We look at 16 point defects in crystals that contain oxygen. The table gives their maximum atomic spin moment and maximum gap near the Fermi level. The values were calculated in the unnamed plane-wave code with DD-r2SCANH. All structures were first relaxed. This was done with HSE06.

\begin{tabular}{lrrrr}
\hline
crystal & crystal structure & defect & max. spin moment of an atom (μB) & max. gap near the Fermi level (eV) \\
\hline
ZrSiO4 & I4\_1/amd & B-doped, cell of 48 atoms & 0.2 & 5.3 \\
HfNb3O6 & R-3 & Br-doped, cell of 40 atoms & 0.4 & 1.4 \\
Al2O3 & Pbcn & Hg-doped, cell of 40 atoms & 0.3 & 4.6 \\
Y2Si2O7 & C2/m & V-doped, cell of 33 atoms & 0.8 & 5.3 \\
Li2O & antifluorite & Cd-doped, cell of 48 atoms & 0.1 & 4.5 \\
ZrO2 & Pca2\_1 & V-doped, cell of 48 atoms & 0.8 & 3.9 \\
LaVO4 & P2\_1/c & Sn-doped, cell of 24 atoms & 0.8 & 3.8 \\
AlAgO2 & Pna2\_1 & P-doped, cell of 32 atoms & 0.3 & 1.9 \\
NbGaO4 & C2/m & 16.7\% Zn & 0.8 & 3.1 \\
LuVO4 & I4\_1/amd & 12.5\% P & 0.4 & 2.5 \\
HfSiO4 & I4\_1/amd & Ir-doped, cell of 48 atoms & 0.6 & 3.4 \\
Cd5S4O & I-4m2 & P-doped, cell of 30 atoms & 0.5 & 1.3 \\
LiO & P6\_3/mmc & Co-doped, cell of 72 atoms & 1.9 & 4.5 \\
MoBi6O12 & R-3 & Ge-doped, cell of 57 atoms & 0.5 & 2.2 \\
GeO2 & P3\_121 & Fe-doped, cell of 27 atoms & 3.5 & 3.9 \\
Ga2O3 & C2/m & Cu-doped, cell of 30 atoms & 1.1 & 3.2 \\
\hline
\end{tabular}

Sort the crystals by maximum gap near the Fermi level. The maximum atomic spin moment then rises and falls without a clear trend. Take the 3 crystals that contain silicon. Their maximum gap near the Fermi level is 4.7 eV on average. The remaining crystals average 3.1 eV.